The distance to the site's neighbours and change in volume per atom of 10 mercury-doped crystals are listed in the table below. All values were calculated at the PBEsol level with the unnamed plane-wave code.

| crystal | crystal structure | defect | mean distance to neighbours (Å) | change in volume (%) |
|---|---|---|---|---|
| GaIn5N6 | P31m | Hg-doped, cell of 36 atoms | 2.2887 | 0.463 |
| NbAlO4 | Pbcn | Hg-doped, cell of 48 atoms | 2.1885 | 2.841 |
| InP | wurtzite | Hg-doped, cell of 48 atoms | 2.5265 | −0.192 |
| CaAl2O4 | P2_1/m | Hg-doped, cell of 56 atoms | 2.1499 | 3.150 |
| LuCu2O4 | I4_1/a | Hg-doped, cell of 28 atoms | 2.2248 | 3.362 |
| MnCo2Si | Heusler | Hg-doped, cell of 32 atoms | 2.5544 | 2.113 |
| ZnSiP2 | I-42d | Hg-doped, cell of 40 atoms | 2.4884 | 1.098 |
| CdP2 | Pna2_1 | Hg-doped, cell of 24 atoms | 2.5554 | −0.133 |
| InAgSe2 | I-42d | Hg-doped, cell of 40 atoms | 2.6425 | −0.276 |
| In3Sb2P | P3m1 | Hg-doped, cell of 24 atoms | 2.7412 | −0.682 |

A larger distance to the site's neighbours is generally accompanied by a smaller change in volume per atom, although the trend is not strict. An exception is found for Hg-doped MnCo2Si and Hg-doped GaIn5N6. The distance to the site's neighbours of Hg-doped MnCo2Si is larger (2.5544 Å against 2.2887 Å), yet its change in volume per atom is larger (2.113 % against 0.463 %).